# Mean nearest-neighbour distance and surface energy of films with (001) faces that contain silver

The mean nearest-neighbour distance and surface energy below are computed values. We got them with MACE-MPA-0 in MACE, for 13 films with (001) faces that contain silver.

```
crystal	crystal structure	film	mean nearest-neighbour distance (Å)	surface energy (J/m²)
Al3Ag(001)	C2/m	14.9 Å	2.789	0.75
CaAg(001)	Cmcm	7.0 Å	3.017	0.58
LuAgSe2(001)	P2_12_12_1	13.4 Å	2.656	0.44
ZrAg(001)	P4/nmm	13.1 Å	2.914	2.27
Ag2SeO4(001)	Fddd	6.3 Å	1.867	0.29
FeAgAs(001)	P4/nmm	6.0 Å	2.518	0.58
ZrAgGe(001)	I4/mmm	21.5 Å	2.765	1.42
Ti2Ag(001)	I4/mmm	12.1 Å	2.871	2.51
Cu2AgSn(001)	Cmcm	8.8 Å	2.707	0.71
AgO(001)	I4_1/a	6.9 Å	2.114	0.68
CuAg(001)	C2/m	8.6 Å	2.611	0.89
Ag2SO4(001)	Fddd	6.1 Å	1.717	0.25
Mg2Ag5(001)	C2/m	13.2 Å	2.872	0.92
```

Put the surface energy next to the mean nearest-neighbour distance. Mostly, when one goes up, so does the other. The trend isn't perfect. Compare ZrAgGe(001) with CaAg(001). Surface energy: 1.42 J/m² and 0.58 J/m². Mean nearest-neighbour distance: 2.765 Å and 3.017 Å. So ZrAgGe(001) has the higher surface energy, but its mean nearest-neighbour distance is smaller. Here's another one. AgO(001) has the higher surface energy, 0.68 J/m² against 0.44 J/m² for LuAgSe2(001). But its mean nearest-neighbour distance is smaller: 2.114 Å against 2.656 Å. Which crystal has the largest mean nearest-neighbour distance? That's CaAg(001), at 3.017 Å. The smallest belongs to Ag2SO4(001), at 1.717 Å.